The table below lists the mean nearest-neighbour distance, minimum direct gap, electron affinity and surface energy of 7 films with (11-20) faces that contain arsenic. All values were calculated with PBEsol in GPAW.

| crystal | crystal structure | film | mean nearest-neighbour distance (Å) | minimum direct gap (eV) | electron affinity (eV) | surface energy (J/m²) |
|---|---|---|---|---|---|---|
| KAsF6(11-20) | R-3 | 7.4 Å | 1.89 | 5.312 | 4.302 | 0.06 |
| Al3AsPN(11-20) | P3m1 | 3.7 Å | 2.10 | 1.696 | 3.897 | 0.36 |
| AlGa2Sb2As(11-20) | P3m1 | 4.2 Å | 2.52 | 1.468 | 3.760 | 0.49 |
| Ga3AlAs4(11-20) | P3m1 | 4.0 Å | 2.41 | 1.809 | 3.795 | 0.56 |
| GaAlAs2(11-20) | R3m | 4.0 Å | 2.41 | 1.827 | 3.784 | 0.62 |
| GaAs(11-20) | wurtzite | 6.0 Å | 2.45 | 1.292 | 4.525 | 0.64 |
| AlAs(11-20) | wurtzite | 8.0 Å | 2.43 | 1.621 | 3.925 | 0.73 |

Of the crystals in the table, KAsF6(11-20) has the largest minimum direct gap, at 5.312 eV, and GaAs(11-20) has the smallest, at 1.292 eV. Across most of the table, the crystals with a larger minimum direct gap are the ones with a smaller mean nearest-neighbour distance. This does not hold for GaAlAs2(11-20) and Al3AsPN(11-20). Although GaAlAs2(11-20) has the larger minimum direct gap of the two (1.827 eV against 1.696 eV), its mean nearest-neighbour distance is larger, at 2.41 Å against 2.10 Å. Among the crystals, 4 contain gallium. Their mean minimum direct gap is 1.599 eV, compared with 2.876 eV for the remaining ones.